This page collects calculated mean nearest-neighbour distance and band gap for 7 crystals that contain niobium. The calculations were carried out in GPAW 26.7.0 at the SCAN level. Mean atomic masses are taken from the formulas and are not results of the calculations.

| crystal | structure | mean atomic mass (u) | mean nearest-neighbour distance (Å) | band gap (eV) |
|---|---|---|---|---|
| NaNbN2 | R-3m | 36.0 | 2.20 | 1.377 |
| YNbO4 | P-4m2 | 41.0 | 2.08 | 2.247 |
| LaNbO4 | P-4m2 | 49.3 | 2.14 | 1.875 |
| NbN | NiAs type | 53.5 | 2.23 | 0.000 |
| CsNbO3 | P4mm | 54.8 | 2.10 | 2.179 |
| LuNbO4 | P-4m2 | 55.3 | 2.06 | 1.872 |
| NbGaPt | half-Heusler | 119.2 | 2.59 | 0.827 |

In general, the mean nearest-neighbour distance is smaller where the band gap is larger. CsNbO3 and LuNbO4 go against this. Although the band gap of CsNbO3 (2.179 eV) is larger than that of LuNbO4 (1.872 eV), a larger mean nearest-neighbour distance is obtained for CsNbO3: 2.10 Å against 2.06 Å. A mean band gap of 2.043 eV is found for the 4 crystals that contain oxygen, compared with 0.735 eV for the rest. Among the listed crystals, the band gap is largest for YNbO4, at 2.247 eV, and smallest for NbN, at 0.000 eV.